The table lists 15 films with (11-20) faces with their band gap, surface energy, ionisation energy and electron affinity. All values were calculated with r2SCAN in GPAW.

```
crystal            crystal structure    film  band gap (eV)  surface energy (J/m²)  ionisation energy (eV)  electron affinity (eV)
KIO3(11-20)                      R3m  12.3 Å            3.4                    0.2                     6.2                    2.77
AlBN2(11-20)                    P3m1   8.6 Å            3.2                    1.0                     5.3                    2.09
BaNa2S2(11-20)                 P-3m1   9.1 Å            3.0                    0.6                     4.5                    1.54
Zn3Te2Se(11-20)                 P3m1   4.3 Å            2.9                    0.3                     5.8                    2.87
RbYS2(11-20)                    R-3m   8.2 Å            2.9                    0.7                     4.7                    1.83
ZnPbS2(11-20)                    R3m   3.9 Å            2.3                    0.3                     5.4                    3.18
MgCd2Te2Se(11-20)               P3m1   6.7 Å            2.2                    0.3                     5.7                    3.47
NaYS2(11-20)                    R-3m   9.8 Å            2.2                    1.0                     4.9                    2.68
AlP(11-20)                  wurtzite  11.6 Å            2.2                    0.9                     6.0                    3.79
ZnCdHgTe3(11-20)                P3m1   4.5 Å            2.1                    0.2                     5.5                    3.38
CaZn2P2(11-20)                 P-3m1   4.0 Å            2.0                    0.8                     4.7                    2.72
B2PN(11-20)                      R3m   5.8 Å            1.5                   −0.1                     5.6                    4.10
CdO(11-20)                  wurtzite   7.3 Å            1.0                    0.9                     6.0                    5.06
AlTlAsP(11-20)                  P3m1  12.3 Å            0.8                    0.4                     5.0                    4.22
K4HgP2(11-20)                   R-3m   8.4 Å            0.6                    0.3                     2.8                    2.17
```

In most cases, the crystal with the higher ionisation energy also has the larger electron affinity. Some pairs break this pattern. KIO3(11-20) and AlTlAsP(11-20) go against this tendency. KIO3(11-20) has the higher ionisation energy of the two (6.2 eV against 5.0 eV). Yet its electron affinity is smaller (2.77 eV against 4.22 eV). Among these crystals, the ionisation energy is highest for KIO3(11-20) (6.2 eV). It is lowest for K4HgP2(11-20) (2.8 eV).